Calculated band gap and elastic constant C44 of crystals of space group P-43m

We look at 11 crystals of space group P-43m. The table gives their band gap and elastic constant C44. The values were calculated in the unnamed code with PBEsol.

```
crystal	band gap (eV)	C44 (GPa)
FeCu3Se4	0.00	16
Al4PN3	0.00	112
Zn3BeS4	2.77	54
Be4Te3O	0.00	62
Zn3CdS4	1.72	40
Ge3C5	1.20	220
Al4Sb3As	0.75	40
Ga4PN3	0.00	107
In4Sb3As	0.00	28
Zr4PdPt3Ge4	0.99	78
Ga4Sb3As	0.00	41
```

Ge3C5 has the highest elastic constant C44 in the table, 220 GPa. The lowest elastic constant C44 belongs to FeCu3Se4, with 16 GPa. Sort the crystals by elastic constant C44. The band gap then rises and falls without a clear trend. The mean elastic constant C44 is 36 GPa for the 3 crystals that contain arsenic. For the others it is 86 GPa. Keep in mind that PBEsol usually gives band gaps smaller than the measured values.